**Mean nearest-neighbour distance and density of crystals that contain sulfur**

I calculated the mean nearest-neighbour distance and density of 8 crystals that contain sulfur with LDA, running CP2K, and set out the values in the table below. Note that only the mean atomic mass is not calculated here: it is determined by the formula.

```
crystal	mean nearest-neighbour distance (Å)	mean atomic mass (u)	density (g/cm³)
Cd2SeS (P4/nmm)	2.686	84	6.7
Mg4Te2SeS (Aem2)	2.552	58	3.4
InTlS3 (R3m)	2.594	83	6.4
InAgS2 (I-42d)	2.470	72	5.1
Ti2GaTlS6 (Pmm2)	2.312	56	4.3
AlInS3 (R3c)	2.400	48	4.2
Al2SeS (P2_1/m)	2.374	41	3.1
Zn3SeS2 (P2/m)	2.390	57	5.6
```

No crystal in the table exceeds Cd2SeS in density (6.7 g/cm³), and none falls below Al2SeS (3.1 g/cm³). By and large, density and mean atomic mass move in the same direction in this table. A counterexample: Ti2GaTlS6 (density 4.3 g/cm³, mean atomic mass 56 u) and Mg4Te2SeS (density 3.4 g/cm³, mean atomic mass 58 u). The density of Ti2GaTlS6 is higher, yet its mean atomic mass is lower. One might expect Mg4Te2SeS, with its heavier atoms, to be denser than Ti2GaTlS6. It is not, because each atom in Mg4Te2SeS occupies 28.2 Å³, compared with 21.7 Å³ in Ti2GaTlS6, and this extra volume more than offsets the extra mass.